Table of density, lattice parameter c and volume per atom for crystals of the NiAs type that contain tellurium

Listed are 9 crystals of the NiAs type that contain tellurium with their density, lattice parameter c and volume per atom, all calculated with CHGNet 0.3.0 as implemented in the chgnet package.

| crystal | density (g/cm³) | c (Å) | volume per atom (Å³) |
|---|---|---|---|
| FeTe | 8.281 | 5.0972 | 18.39 |
| GeTe | 6.095 | 7.4957 | 27.28 |
| PtTe | 11.998 | 5.8747 | 22.33 |
| CoTe | 8.838 | 5.3268 | 17.52 |
| MnTe | 6.666 | 6.0636 | 22.73 |
| PbTe | 7.817 | 8.0813 | 35.56 |
| NiTe | 8.391 | 5.2400 | 18.43 |
| CrTe | 6.426 | 6.2958 | 23.20 |
| ZrTe | 7.510 | 7.9530 | 24.19 |

A larger volume per atom generally goes with a lower density across these crystals. The tendency does not hold for PbTe and CrTe. With a larger volume per atom (35.56 Å³ against 23.20 Å³), PbTe still has a higher density (7.817 g/cm³ against 6.426 g/cm³). PbTe is denser than CrTe although it has the larger volume per atom. Its atoms are heavier on average, 167.4 u against 89.8 u, and since density is mean atomic mass divided by volume per atom, this accounts for the difference. The density of PtTe, 11.998 g/cm³, is the highest density listed, while that of GeTe, 6.095 g/cm³, is the lowest density.